For this sheet I ran PBE calculations in FLEUR MaX-R8.1 on 11 crystals of space group C2/m that contain cobalt. The table gives the resulting net spin moments per atom. All structures were first relaxed with PBEsol, and I used them as they were. Unlike the other columns, the mean atomic mass comes from the formula and not from any calculation.

| crystal | net moment per atom (μB) | mean atomic mass (u) |
|---|---|---|
| Mn3Fe4Co | 1.685 | 56 |
| Mn2Fe5Co | 1.837 | 56 |
| Mn2FeCo5 | 2.025 | 58 |
| MnFeCo2Ni4 | 1.317 | 58 |
| CoNi2Cu | 0.690 | 60 |
| CoCu4 | 0.286 | 63 |
| Fe2CoNi3Pd2 | 1.253 | 70 |
| Co2Cu2Ag | 0.658 | 71 |
| Al3CoIr2 | 0.034 | 87 |
| Co2Rh3Ru | 0.480 | 88 |
| Co2PdPt | 1.065 | 105 |

The net spin moment per atom is largest for Mn2FeCo5, with 2.025 μB, and smallest for Al3CoIr2, with 0.034 μB. In most cases, the crystal with the larger net spin moment per atom has the lower mean atomic mass. Not every pair follows this. For Co2PdPt the net spin moment per atom is 1.065 μB and for CoCu4 it is 0.286 μB, so Co2PdPt has the larger net spin moment per atom, yet the mean atomic mass of Co2PdPt, 105 u, is higher than that of CoCu4, 63 u. The same happens for Mn2FeCo5 and Mn3Fe4Co. Of the two, Mn2FeCo5 has the larger net spin moment per atom (2.025 μB, compared with 1.685 μB for Mn3Fe4Co), and still its mean atomic mass, 58 u, is higher than the 56 u I get for Mn3Fe4Co. I average the net spin moment per atom separately: 1.623 μB for the 5 crystals that contain iron, and 0.535 μB for the rest.